The table lists the shear modulus and Debye temperature of 14 crystals of three elements, calculated with SOGGA in VASP. The values of mean atomic mass were taken from the formulas and were not part of the computed results.

| crystal | shear modulus (GPa) | elastic Debye temperature (K) | mean atomic mass (u) |
|---|---|---|---|
| YAl3O6 (R3) | 108 | 754.18 | 26.58 |
| TeSeO6 (R-3) | 115 | 654.24 | 37.82 |
| Y3AlO6 (R3) | 70 | 528.04 | 38.97 |
| CuSi2P3 (Imm2) | 54 | 513.22 | 35.44 |
| Ti2Co3Ir3 (R-3m) | 153 | 471.49 | 106.15 |
| AgSi2P3 (Cm) | 40 | 407.03 | 42.83 |
| LaScO3 (P-6m2) | 38 | 381.20 | 46.37 |
| W2S5O (I4/mmm) | 45 | 353.10 | 68.00 |
| Ga6As5N (P31m) | 46 | 349.51 | 67.25 |
| CaCuBi (P6_3mc) | 37 | 257.26 | 104.20 |
| CaCuBi (Pnma) | 33 | 241.68 | 104.20 |
| GaAgSe2 (I-42d) | 18 | 202.39 | 83.88 |
| InAgSe2 (I-42d) | 14 | 173.00 | 95.16 |
| AgInTe2 (I-42d) | 14 | 161.47 | 119.47 |

Grouping the crystals showed that the 4 that contain silver had an average shear modulus of 22 GPa, while the remaining ones had an average of 70 GPa. On the whole, the shear modulus and the Debye temperature rose together: crystals whose shear modulus was higher mostly also had a higher Debye temperature. An exception was Ti2Co3Ir3, whose shear modulus of 153 GPa exceeded the 108 GPa of YAl3O6, while its Debye temperature of 471.49 K was lower than the 754.18 K of YAl3O6. A further exception was found for Ga6As5N and AgSi2P3. Although the shear modulus of Ga6As5N was higher (46 GPa vs. 40 GPa), its Debye temperature of 349.51 K was lower than the 407.03 K of AgSi2P3.